Crystals of four elements: band gaps

The numbers below are calculated, not measured. They give band gaps for 13 crystals of four elements, from PBEsol+D3(BJ) runs in GPAW. I didn't relax the structures with the method used here. They had been relaxed with PBE beforehand. The mean atomic mass is not a result of the runs. It comes from the formula.

| crystal | structure | band gap (eV) | mean atomic mass (u) |
|---|---|---|---|
| MgGa4CdO8 | F-43m | 2.07 | 38.8 |
| Al2GaAs2P | Imm2 | 1.39 | 50.8 |
| BaCuSbF | P4/nmm | 0.00 | 85.4 |
| RbCd3HgAs3 | Pmm2 | 0.00 | 106.0 |
| AlGaBiAs | Pmm2 | 0.00 | 95.2 |
| Mg3Hg3As2P | P-6 | 0.00 | 95.1 |
| SiGeSn2O8 | Pm | 1.13 | 38.8 |
| Cd2Hg2SeS3 | Pmm2 | 0.00 | 100.1 |
| Cd8Te3Se4S | P3m1 | 0.00 | 101.9 |
| AlGa2InS6 | Cm | 0.90 | 47.4 |
| Li4H3ClO3 | P2_1/m | 4.55 | 10.4 |
| Cd3Pb3Te4Se2 | P3m1 | 0.54 | 135.6 |
| MgZnGeO4 | Imma | 1.79 | 32.3 |

Crystals with a larger band gap mostly have a lower mean atomic mass. It's a tendency, not a rule. The trend breaks for Cd3Pb3Te4Se2 and BaCuSbF. Their band gaps are 0.54 eV and 0.00 eV, their mean atomic masses 135.6 u and 85.4 u. So Cd3Pb3Te4Se2 has the larger band gap but a higher mean atomic mass. The 4 crystals that contain oxygen have a mean band gap of 2.38 eV. The others average 0.31 eV.